Minimum direct gaps in a set of crystals of four elements

The table covers 11 crystals of four elements. Its columns give the minimum direct gaps, computed with mBJ in VASP. The geometries come from an earlier relaxation with r2SCAN. Mean atomic mass comes from the chemical formula alone. No calculation was needed for it.

```
crystal             minimum direct gap (eV)  mean atomic mass (u)
Tl2AgBiCl6 (Fm-3m)                    3.478                    94
Mg3Zn2CdTe6 (Pm)                      2.320                    90
Cd2SiGeAs4 (I-4)                      0.987                    78
KLaHfO4 (P4/nmm)                      4.341                    60
CaSn2PbO6 (P4/mmm)                    3.885                    58
TiCd2SnO6 (R3)                        3.965                    49
CsZnAs3O6 (R3)                        4.504                    47
Al4Ga2As3P3 (Pm)                      2.122                    47
Y2ScGaO6 (R3)                         5.762                    39
CaHgC2O6 (R-3)                        4.754                    36
CaMgC2O6 (R-3)                        7.493                    18
```

On the whole, a crystal with a larger minimum direct gap has a lower mean atomic mass. This is a tendency, not a law. Compare KLaHfO4 and Al4Ga2As3P3. KLaHfO4 has the larger minimum direct gap, 4.341 eV against 2.122 eV. But its mean atomic mass, 60 u, is higher than the 47 u of Al4Ga2As3P3.

The same happens with Tl2AgBiCl6 and Cd2SiGeAs4. Of the two, Tl2AgBiCl6 has the larger minimum direct gap: 3.478 eV as against 0.987 eV. But the mean atomic mass of Tl2AgBiCl6 is higher than that of Cd2SiGeAs4, at 94 u as against 78 u. For the 7 crystals that contain oxygen, the minimum direct gap averages 4.958 eV. For all the others it averages 2.227 eV. CaMgC2O6 has the largest minimum direct gap in the table, at 7.493 eV. Cd2SiGeAs4 has the smallest minimum direct gap, at 0.987 eV. A calculation cannot show that a crystal can be made. Some of those listed exist only on paper.